## Band gap and net spin moment per atom of crystals that contain oxygen

We calculated the band gap and net spin moment per atom of 8 crystals that contain oxygen with HSE06. The calculations used VASP 6.6.1. The table gives the results. All geometries had been optimized with PBEsol before this work. The column for mean atomic mass is derived from the formula rather than calculated.

| crystal | structure | band gap (eV) | net moment per atom (μB) | mean atomic mass (u) |
|---|---|---|---|---|
| Gd2SeO2 | P-3m1 | 3.169 | 2.8 | 85.09 |
| GdInO3 | P-3m1 | 2.811 | 1.4 | 64.01 |
| LaFeSb2O6 | R3 | 2.558 | 0.5 | 53.43 |
| InFe3O6 | R3 | 3.320 | 0.5 | 37.83 |
| AlFe3O6 | R3 | 3.120 | 0.5 | 29.05 |
| Sr2TiMnO6 | Fm-3m | 2.522 | 0.3 | 37.40 |
| NaLa2FeO6 | R-3 | 2.547 | 0.3 | 45.26 |
| Mn3CrAgO8 | C2/m | 2.117 | 0.0 | 34.82 |

The largest band gap in the table belongs to InFe3O6 (3.320 eV). The smallest band gap belongs to Mn3CrAgO8 (2.117 eV). Band gap and net spin moment per atom mostly rise together. A larger band gap usually comes with a larger net spin moment per atom. InFe3O6 and GdInO3 go against this trend. The band gap of InFe3O6 is larger (3.320 eV against 2.811 eV). Yet its net spin moment per atom is smaller: 0.5 μB against 1.4 μB.